# Band gap and effective electron mass computed for crystals of space group P2_1/c

This table contains calculated values of the band gap and effective electron mass for 9 crystals of space group P2_1/c. The calculations were made with PBE in VASP.

```
crystal	band gap (eV)	electron mass (mₑ)
SnPTe3	0.5	0.35
TiSnO4	1.8	1.51
Ba2Sb2O5	1.8	0.57
Y2ZrCdO6	2.0	0.51
Sr2Bi2O5	2.2	1.05
Na2ZnS2	2.3	0.25
MgGeN2	2.3	0.25
YScAl2O6	3.3	0.51
ScTaO4	3.7	1.40
```

Sorting by the band gap does not bring the effective electron mass into any recognisable order. For the 6 crystals that contain oxygen, the effective electron mass averages 0.93 mₑ. The remaining crystals average 0.28 mₑ.

Calculations with PBE usually underestimate band gaps compared with measurement.